Calculated band gap and longitudinal speed of sound for crystals that contain rubidium

Below are band gap and longitudinal speed of sound of 18 crystals that contain rubidium. We calculated them with Quantum ESPRESSO 7.5 at the PBEsol level.

| crystal | structure | band gap (eV) | longitudinal speed of sound (km/s) |
|---|---|---|---|
| RbMgF3 | cubic perovskite | 7.1 | 5.665 |
| RbKMg2F6 | Fm-3m | 7.1 | 6.062 |
| CsRbF2 | P4/mmm | 5.2 | 3.135 |
| Rb4ClF3 | Pm-3m | 5.1 | 3.341 |
| Rb2ClF | P4/mmm | 4.8 | 3.246 |
| Rb4BrF3 | Pm-3m | 4.8 | 3.127 |
| Cs3RbBr4 | Pm-3m | 4.2 | 2.363 |
| Rb2MgC2O6 | R-3m | 4.2 | 4.800 |
| Rb2IF | P4/mmm | 3.9 | 2.608 |
| RbKTc2O8 | I-4 | 3.4 | 3.146 |
| Rb2IBrO6 | R3m | 3.0 | 3.082 |
| CsRbGe2I6 | Pm | 2.0 | 1.688 |
| RbNbO3 | cubic perovskite | 1.5 | 7.822 |
| RbCdBr3 | cubic perovskite | 0.7 | 3.206 |
| RbNa2 | P-3m1 | 0.0 | 2.222 |
| RbCu4S3 | P4/mmm | 0.0 | 4.082 |
| CsRbSb2O6 | Fm-3m | 0.0 | 6.130 |
| RbW3 | Fm-3m | 0.0 | 3.977 |

RbNbO3 has the highest longitudinal speed of sound here (7.822 km/s). CsRbGe2I6 has the lowest (1.688 km/s). Sorting by band gap does not bring any clear order into the longitudinal speed of sound. The mean longitudinal speed of sound is 5.509 km/s for the 3 crystals that contain magnesium. It is 3.545 km/s for all other entries.